Listed below are 11 point defects in crystals that contain sulfur with their maximum shift of a host atom, outward shift of the neighbours and defect formation energy, as calculated with MACE-MPA-0+D3(BJ) in MACE.

| crystal | crystal structure | defect | max. shift of a host atom (Å) | mean outward shift of neighbours (Å) | defect formation energy (eV) |
|---|---|---|---|---|---|
| W2SeS3 | P3m1 | W vacancy (next to 6 S), +1% biaxial strain in the (0001) plane, cell of 23 atoms | 0.10 | -0.05 | 4.57 |
| AlGaS3 | R3c | S-on-Al antisite, cell of 40 atoms | 0.20 | 0.07 | 4.49 |
| Mo4Se7S | P3m1 | Se-on-Mo antisite (site 1 of 4), cell of 36 atoms | 0.22 | 0.10 | 4.17 |
| Zn2SeS | P-4m2 | S vacancy, cell of 31 atoms | 0.66 | -0.10 | 3.99 |
| GeS2 | P4_2/nmc | Ge vacancy, cell of 23 atoms | 1.69 | -0.36 | 1.38 |
| FeS2 | Pnnm | Fe vacancy, cell of 23 atoms | 0.07 | 0.01 | 0.59 |
| Mg3Cd3SeS5 | P3m1 | Se-on-S antisite (site 2 of 5), cell of 36 atoms | 0.10 | 0.10 | 0.36 |
| Zr2HfS6 | P-3m1 | Zr-on-Hf antisite, cell of 36 atoms | 0.02 | 0.02 | 0.20 |
| WMoTe2S2 | P3m1 | W-on-Mo antisite (next to 6 S), cell of 36 atoms | 0.04 | 0.00 | 0.19 |
| Ga3InSe2S2 | P3m1 | S-on-Se antisite (next to 3 In), cell of 32 atoms | 0.03 | -0.03 | -0.37 |
| W4SeS7 | P3m1 | S-on-Se antisite, cell of 48 atoms | 0.05 | -0.02 | -0.61 |

The largest maximum shift of a host atom was calculated for the Ge vacancy in GeS2, at 1.69 Å, and the smallest maximum shift of a host atom for the Zr-on-Hf antisite in Zr2HfS6, at 0.02 Å. A higher defect formation energy mostly went together with a larger maximum shift of a host atom. Not every crystal followed this tendency. The W vacancy in W2SeS3, with a defect formation energy of 4.57 eV, had a higher defect formation energy than the Ge vacancy in GeS2 (1.38 eV), yet its maximum shift of a host atom of 0.10 Å was smaller than the 1.69 Å of the Ge vacancy in GeS2.